Calculations with MACE at the MACE-MPA-0+D3(BJ) level have now been completed for 8 crystals that contain tellurium, and the table gives their Young's modulus, bulk modulus and formation energy.

| crystal | Young's modulus (GPa) | bulk modulus (GPa) | formation energy (eV/atom) |
|---|---|---|---|
| Bi4Te3Se3 (Pm) | 33.83 | 29.5 | -0.298 |
| Ga2In2Te2SeS (Cm) | 36.54 | 26.6 | -0.426 |
| Mg6Te5Se (Cm) | 33.70 | 41.5 | -0.880 |
| GaIn7Te4Se4 (Pm) | 31.11 | 23.7 | -0.375 |
| W2Mo2TeSe7 (Pm) | 79.45 | 54.9 | -0.589 |
| Sc3SbTe4Se2 (Pm) | 49.26 | 26.5 | -1.073 |
| InAgTeS (C2) | 27.41 | 43.4 | -0.308 |
| P2Te2Se (R-3m) | 51.38 | 38.2 | 0.113 |

For formation energy, the range runs from -1.073 eV/atom for Sc3SbTe4Se2 up to 0.113 eV/atom for P2Te2Se. No clear connection between formation energy and Young's modulus appears in these results.